Crystals that contain sulfur: elastic constant C33 and Debye temperature

These are my r2SCAN results from VASP 6.6.1 for 10 crystals that contain sulfur, listing the elastic constant C33 and Debye temperature of each.

| crystal | C33 (GPa) | elastic Debye temperature (K) |
|---|---|---|
| TlAgS2 (I-42d) | 63 | 167 |
| Cd4TeSe2S (P-42m) | 63 | 180 |
| CdHgS2 (P-4m2) | 70 | 183 |
| Cd2TeS (I-42d) | 61 | 185 |
| Pb3TeSeS (P3m1) | 72 | 202 |
| BeAg2PbS4 (I-42m) | 89 | 224 |
| Mg2TeS (R3m) | 84 | 258 |
| Sn3SeS2 (P-3m1) | 82 | 272 |
| SrCaS2 (P4/mmm) | 127 | 393 |
| Al4CSN2 (I-42m) | 227 | 825 |

In general, the elastic constant C33 and the Debye temperature go up together here. Where the elastic constant C33 is higher, the Debye temperature tends to be higher too. I'd point to BeAg2PbS4 and Sn3SeS2 as one exception. The elastic constant C33 is 89 GPa for BeAg2PbS4 and 82 GPa for Sn3SeS2, while the Debye temperature is 224 K for BeAg2PbS4 and 272 K for Sn3SeS2, so the Debye temperature of BeAg2PbS4 is lower despite its higher elastic constant C33. The elastic constant C33 ranges from 61 GPa for Cd2TeS up to 227 GPa for Al4CSN2.